The table lists 6 crystals that contain zinc with their effective electron mass, longitudinal speed of sound and effective hole mass. All values were calculated with HSE06 in VASP 6.6.1.

```
crystal  structure  electron mass (mₑ)  longitudinal speed of sound (km/s)  hole mass (mₑ)
ZnO       wurtzite                 0.2                               6.072             0.7
MgZnS2        P3m1                 0.2                               5.842             0.5
ZnS       wurtzite                 0.2                               5.403             0.4
CsZnP        P-6m2                 0.2                               3.931             0.3
CsZnAs       P-6m2                 0.1                               3.613             0.2
CsZnSb       P-6m2                 0.1                               3.173             0.2
```

The effective hole mass and the longitudinal speed of sound tend to rise together. Where the effective hole mass is larger, the longitudinal speed of sound is mostly higher too. Consider the series CsZnP 3.931 km/s, CsZnAs 3.613 km/s, CsZnSb 3.173 km/s. One element moves down its group, and the longitudinal speed of sound falls at every step.